Calculated density of states near the Fermi level, outward shift of the neighbours and maximum shift of a host atom of point defects in crystals that contain niobium

This table gives density of states near the Fermi level, outward shift of the neighbours and maximum shift of a host atom for 12 point defects in crystals that contain niobium. The values are not measured. They were calculated with PBEsol, using VASP.

```
crystal	crystal structure	defect	DOS within 0.4 eV of the Fermi level (states/eV per atom)	mean outward shift of neighbours (Å)	max. shift of a host atom (Å)
TaNb3O8	Cmmm	Nb vacancy (site 1 of 2), cell of 23 atoms	0.210	0.1	0.341
TaNb2CN2	P3m1	Ta vacancy, cell of 23 atoms	0.326	0.1	0.131
NbC	I4/mmm	C vacancy, −0.8% biaxial strain in the (001) plane, cell of 31 atoms	0.368	0.1	0.105
TaNbN2	Pmm2	Nb vacancy (site 1 of 2), cell of 23 atoms	0.292	0.1	0.110
TiNb2VN4	P-3m1	Nb-on-V antisite, cell of 32 atoms	0.509	0.1	0.059
NbCo4W	F-43m	W-on-Co antisite, cell of 24 atoms	1.440	0.0	0.104
Ta3Nb2CN4	P3m1	N vacancy (site 4 of 4), cell of 39 atoms	0.270	0.0	0.021
NbV2WO8	Cmm2	W-on-V antisite (site 1 of 2), cell of 24 atoms	0.406	0.0	0.100
TaNbC2	P4/mmm	Ta vacancy, cell of 31 atoms	0.319	0.0	0.063
Ta2Nb3N5	P-6m2	N vacancy (next to 6 Ta), cell of 39 atoms	0.195	0.0	0.019
Nb2MoN3	P-6m2	Nb-on-Mo antisite, cell of 24 atoms	0.241	0.0	0.010
TaNb5As6	P-6m2	Nb vacancy (site 2 of 3), cell of 35 atoms	0.544	-0.1	0.064
```

There is no clear trend linking the maximum shift of a host atom to the density of states near the Fermi level in this set of crystals. The W-on-Co antisite in NbCo4W has the highest density of states near the Fermi level, 1.440 states/eV per atom. The N vacancy in Ta2Nb3N5 has the lowest, 0.195 states/eV per atom.